## Calculated band gap and formation energy for crystals that contain scandium

I calculated the band gap and formation energy of 7 crystals that contain scandium with PBEsol, using Quantum ESPRESSO, and the table lists the results.

| crystal | structure | band gap (eV) | formation energy (eV/atom) |
|---|---|---|---|
| La4Sc3InO12 | P-1 | 4.059 | -3.3573 |
| La2ScAlO6 | P4/mcc | 3.286 | -3.4787 |
| LaScInBiO6 | Pm | 2.022 | -2.3552 |
| Sc3InN4 | C2/m | 0.942 | -1.5202 |
| Y3Sc2AlN6 | Cm | 0.158 | -1.7352 |
| YSc5N6 | P4/mmm | 0.000 | -2.0229 |
| ScAlIn4As2N4 | P3m1 | 0.000 | -0.2330 |

Where one crystal has a higher formation energy than another, its band gap is usually smaller. The tendency does not hold for Sc3InN4 and YSc5N6: with -1.5202 eV/atom the formation energy of Sc3InN4 is higher than the -2.0229 eV/atom of YSc5N6, while the band gap of Sc3InN4, 0.942 eV, is larger than that of YSc5N6, 0.000 eV. The highest formation energy in the table belongs to ScAlIn4As2N4 (-0.2330 eV/atom), the lowest to La2ScAlO6 (-3.4787 eV/atom). As a rule, PBEsol underestimates band gaps compared with measurements.